## Calculated formation energy, Debye temperature and band gap across crystals of space group Imma

Calculations with PBEsol in the unnamed plane-wave code supply the formation energy, Debye temperature and band gap of 6 crystals of space group Imma, which the following table sets side by side.

```
crystal,formation energy (eV/atom),elastic Debye temperature (K),band gap (eV)
MgGaInO4,-2.043,510.2,2.2
PtSnS4,-0.458,267.4,0.6
MgZnSiS4,-0.780,371.3,0.4
PtSnSe4,-0.382,204.2,0.2
AlCuMo,-0.173,534.9,0.0
LiInTe2,-0.496,179.9,0.0
```

The Debye temperature ranges from 179.9 K for LiInTe2 up to 534.9 K for AlCuMo. The band gaps scatter without a clear trend when we order the crystals by Debye temperature. As a rule, band gaps calculated with PBEsol fall below measured band gaps.